**Summary of transverse speed of sound and shear modulus across crystals of space group F-43m**

I've put the transverse speed of sound and shear modulus of 9 crystals of space group F-43m into the table below. The figures come from EAM calculations run in LAMMPS.

\begin{tabular}{lrr}
\hline
crystal & transverse speed of sound (km/s) & shear modulus (GPa) \\
\hline
TiNiWMo & 2.672 & 74.9 \\
TiCu4Pt & 2.484 & 66.6 \\
TiCu4Ag & 2.395 & 46.9 \\
TiTaAlMo & 2.227 & 41.4 \\
ZrPd5 & 2.119 & 46.8 \\
AlNiWMo & 2.092 & 43.0 \\
ZrAg5 & 1.960 & 36.7 \\
TiPt4Mo & 1.884 & 56.4 \\
TiAlPt4 & 1.618 & 37.9 \\
\hline
\end{tabular}

If you compare two crystals, the one with the higher shear modulus usually has the higher transverse speed of sound as well. TiPt4Mo goes against this: its shear modulus is higher than that of TiTaAlMo (56.4 GPa against 41.4 GPa), yet its transverse speed of sound is lower (1.884 km/s against 2.227 km/s). Of all the crystals here, TiNiWMo has the highest shear modulus (74.9 GPa) and ZrAg5 the lowest (36.7 GPa).